### Change in volume per atom, density of states near the Fermi level, substitution energy and distance to the site's neighbours of point defects in crystals that contain tantalum

Here are the change in volume per atom, density of states near the Fermi level, substitution energy and distance to the site's neighbours of 10 point defects in crystals that contain tantalum, as obtained from PBEsol calculations with VASP.

```
crystal	crystal structure	defect	change in volume (%)	DOS within 0.4 eV of the Fermi level (states/eV per atom)	substitution energy (eV)	mean distance to neighbours (Å)
TaCrO4	Cmmm	W-doped, cell of 24 atoms	-0.67	0.196	2.69	1.964
ScTaN2	P6_3/mmc	C-doped, cell of 32 atoms	0.57	0.147	2.29	2.196
TaWN2	Pmm2	C-doped, cell of 32 atoms	0.19	0.357	0.34	2.198
Ta5NbN6	Pmm2	C-doped, cell of 24 atoms	0.42	0.236	1.91	2.214
TaW2Mo2C5	P3m1	Nb-doped, cell of 40 atoms	0.43	0.331	0.17	2.225
TaNbC	P3m1	Hf-doped, cell of 27 atoms	0.64	0.445	-0.15	2.240
Ta3Nb3B4C2	P-3m1	O-doped, cell of 36 atoms	0.45	0.278	-2.88	2.372
TaCo4Mo	F-43m	Ru-doped, cell of 24 atoms	1.64	1.589	0.37	2.387
Ti3TaSi4	Pmmm	Ge-doped, cell of 32 atoms	0.62	0.590	0.28	2.788
Mg2TaPt3	P4/mmm	Cd-doped, cell of 24 atoms	0.87	0.423	0.86	2.835
```

There is a tendency for the change in volume per atom to be larger where the distance to the site's neighbours is larger. An exception to this is C-doped Ta5NbN6 compared with C-doped ScTaN2. Its distance to the site's neighbours is larger (2.214 Å against 2.196 Å), and still its change in volume per atom (0.42 %) is smaller than that of C-doped ScTaN2 (0.57 %). Compare O-doped Ta3Nb3B4C2 and Ru-doped TaCo4Mo: almost equal in distance to the site's neighbours (2.372 Å vs. 2.387 Å), yet the change in volume per atom differs clearly (0.45 % vs. 1.64 %). Ru-doped TaCo4Mo has the largest change in volume per atom in the table at 1.64 %, and W-doped TaCrO4 the smallest change in volume per atom at -0.67 %.

Only neutral defects are considered, with the pure elements as the source and sink of atoms.